### Crystals of space group Cmmm compared by mean nearest-neighbour distance and density of states near the Fermi level

The table below lists the calculated mean nearest-neighbour distance and density of states near the Fermi level of 9 crystals of space group Cmmm. All values were obtained with SCAN+rVV10 in VASP 6.6.1.

```
crystal  mean nearest-neighbour distance (Å)  DOS within 0.2 eV of the Fermi level (states/eV per atom)
Zr3TaC4                                 2.29                                                       0.20
Zr3NbC4                                 2.30                                                       0.21
W4C3                                    2.15                                                       0.33
Ti4C3                                   2.11                                                       0.43
Ta2S5                                   2.37                                                       0.50
Ta2Se5                                  2.49                                                       0.56
NbMo                                    2.76                                                       0.59
TaMo                                    2.73                                                       0.66
TiMo                                    2.65                                                       1.11
```

When the crystals are compared pairwise, the one with the higher density of states near the Fermi level mostly has the larger mean nearest-neighbour distance too. An exception is found in Ti4C3 and Zr3TaC4. The density of states near the Fermi level is 0.43 states/eV per atom for Ti4C3 and 0.20 states/eV per atom for Zr3TaC4, so Ti4C3 has the higher density of states near the Fermi level, while its mean nearest-neighbour distance, 2.11 Å, is smaller than that of Zr3TaC4, 2.29 Å. The comparison of TiMo with NbMo also runs against the tendency. Although the density of states near the Fermi level of TiMo is higher (1.11 states/eV per atom against 0.59 states/eV per atom), its mean nearest-neighbour distance of 2.65 Å is smaller than the 2.76 Å found for NbMo. If the table is split into the 3 crystals that contain molybdenum and the remainder, the mean density of states near the Fermi level is 0.79 states/eV per atom in the first group and 0.37 states/eV per atom in the second. Of all entries, Zr3TaC4 shows the lowest density of states near the Fermi level, 0.20 states/eV per atom, and TiMo the highest, 1.11 states/eV per atom.